# Crystals of two elements: electronic permittivity, mean nearest-neighbour distance and static permittivity

For 13 crystals of two elements, the table gives electronic permittivity, mean nearest-neighbour distance and static permittivity. Everything in it was computed with PBEsol in Quantum ESPRESSO.

```json
[
  {"crystal": "InS", "structure": "Pnnm", "electronic relative permittivity": 10.506, "mean nearest-neighbour distance (Å)": 2.5137, "static relative permittivity": 18.7},
  {"crystal": "GeC", "structure": "P3m1", "electronic relative permittivity": 8.021, "mean nearest-neighbour distance (Å)": 1.9753, "static relative permittivity": 11.0},
  {"crystal": "Ca3P2", "structure": "P-3m1", "electronic relative permittivity": 7.849, "mean nearest-neighbour distance (Å)": 2.8598, "static relative permittivity": 16.8},
  {"crystal": "TlCl", "structure": "rock salt", "electronic relative permittivity": 4.687, "mean nearest-neighbour distance (Å)": 3.1588, "static relative permittivity": 18.6},
  {"crystal": "AlH3", "structure": "Pnnm", "electronic relative permittivity": 4.290, "mean nearest-neighbour distance (Å)": 1.7133, "static relative permittivity": 9.9},
  {"crystal": "CaC2", "structure": "P-1", "electronic relative permittivity": 4.191, "mean nearest-neighbour distance (Å)": 1.6899, "static relative permittivity": 9.8},
  {"crystal": "BaC2", "structure": "C2/m", "electronic relative permittivity": 3.719, "mean nearest-neighbour distance (Å)": 1.8223, "static relative permittivity": 10.8},
  {"crystal": "SnF2", "structure": "P2_12_12_1", "electronic relative permittivity": 3.657, "mean nearest-neighbour distance (Å)": 2.1163, "static relative permittivity": 17.4},
  {"crystal": "CaBr2", "structure": "rutile", "electronic relative permittivity": 3.247, "mean nearest-neighbour distance (Å)": 2.8663, "static relative permittivity": 7.6},
  {"crystal": "GeO2", "structure": "P3_221", "electronic relative permittivity": 3.194, "mean nearest-neighbour distance (Å)": 1.7534, "static relative permittivity": 6.4},
  {"crystal": "CdF2", "structure": "fluorite", "electronic relative permittivity": 2.899, "mean nearest-neighbour distance (Å)": 2.3299, "static relative permittivity": 8.6},
  {"crystal": "CaCl2", "structure": "rutile", "electronic relative permittivity": 2.848, "mean nearest-neighbour distance (Å)": 2.7167, "static relative permittivity": 7.1},
  {"crystal": "CsCl", "structure": "zinc blende", "electronic relative permittivity": 2.025, "mean nearest-neighbour distance (Å)": 3.3127, "static relative permittivity": 3.7}
]
```

Crystals with a higher electronic permittivity mostly have a higher static permittivity as well, though not in every case. A case that breaks the pattern is AlH3. Its electronic permittivity is higher than that of SnF2 (4.290 vs. 3.657), and still its static permittivity is lower, 9.9 against 17.4 for SnF2. The static permittivity ranges from 3.7 for CsCl up to 18.7 for InS. A similar electronic permittivity doesn't mean a similar static permittivity here. BaC2 and SnF2 have 3.719 and 3.657, but 10.8 and 17.4.